Listed below are 6 point defects in crystals that contain oxygen with their defect formation energy and maximum atomic spin moment. All values were calculated with PBE, using GPAW.

```
crystal   crystal structure                                      defect  defect formation energy (eV)  max. spin moment of an atom (μB)
YNbO4                  P2_1            Y interstitial, cell of 25 atoms                         2.350                              0.40
SrTiO3                 Amm2                Ti vacancy, cell of 29 atoms                        14.754                              0.40
InCuO2             P6_3/mmc                In vacancy, cell of 31 atoms                         5.800                              0.23
Cu4O3              I4_1/amd   O vacancy (site 1 of 2), cell of 27 atoms                         0.761                              0.21
LuYTa2O8                 P2  Ta vacancy (site 2 of 2), cell of 23 atoms                        14.927                              0.15
Ge2N2O               Cmc2_1                 N vacancy, cell of 29 atoms                         2.512                              0.11
```

In this set, the maximum atomic spin moment does not follow the defect formation energy in any clear way. The defect formation energy hardly differs between the Ti vacancy in SrTiO3 and the Ta vacancy in LuYTa2O8, 14.754 eV and 14.927 eV. Their maximum atomic spin moment does: 0.40 μB and 0.15 μB.

Defect energies here are for neutral defects, with atoms exchanged with the pure elements.